Worked example on crystals of space group P3m1 that contain carbon: volume per atom and formation energy

The table below listed the volume per atom and formation energy of 8 crystals of space group P3m1 that contain carbon, all calculated with PET-MAD-S 1.6 in UPET.

| crystal | volume per atom (Å³) | formation energy (eV/atom) |
|---|---|---|
| Ti2MoCN2 | 9.915 | −1.2517 |
| Zr3Mo3C2N4 | 11.506 | −0.7688 |
| HfC | 15.781 | −0.5302 |
| TiSi7C8 | 10.679 | −0.3078 |
| Ru2Mo2CN3 | 10.614 | 0.1433 |
| Ta2SiSnC4 | 13.698 | 0.1951 |
| Si3Ge4C | 18.798 | 0.3179 |
| GeSn3C2 | 19.591 | 0.6956 |

The volume per atom was largest for GeSn3C2 and smallest for Ti2MoCN2, with values of 19.591 Å³ and 9.915 Å³. As a rule, though not without exceptions, the crystals with the higher formation energy were also those with the larger volume per atom. One exception was Ru2Mo2CN3. Its formation energy of 0.1433 eV/atom was higher than the −0.7688 eV/atom of Zr3Mo3C2N4, but its volume per atom of 10.614 Å³ was smaller than the 11.506 Å³ of Zr3Mo3C2N4. Taking only the 3 crystals that contain molybdenum, we obtained a mean volume per atom of 10.678 Å³, compared with 15.709 Å³ for all others.